# Shear modulus, elastic constant C11 and Debye temperature for a set of crystals that contain silver

In the following table, 10 crystals that contain silver are compared by their shear modulus, elastic constant C11 and Debye temperature, each value calculated with CHGNet 0.3.0 in the chgnet package. These calculations leave open whether each crystal can be made. Several may exist only on paper.

```
crystal,shear modulus (GPa),C11 (GPa),elastic Debye temperature (K)
CdAg (WC type),7.1,62,109
ScAg (CsCl type),5.5,65,117
MgAg3 (Cu3Au type),13.7,67,168
Ag3Hg (Cu3Au type),9.9,74,118
Ag3Au (Cu3Au type),17.5,100,155
ZnAg3 (Cu3Au type),15.1,102,166
AgSn2SbO6 (R3),24.9,122,272
Hf2AgSbO6 (R3),29.3,145,268
NaTiAgWO6 (R3),35.6,172,345
TiAg2MoO6 (P4/mmm),61.8,299,458
```

In most cases, a crystal with a higher shear modulus also has a higher Debye temperature. An exception to the tendency is found in Ag3Au and MgAg3, where the shear modulus is higher for Ag3Au (17.5 GPa versus 13.7 GPa) while the Debye temperature of Ag3Au is lower (155 K versus 168 K). The Debye temperature spans from 109 K for CdAg up to 458 K for TiAg2MoO6.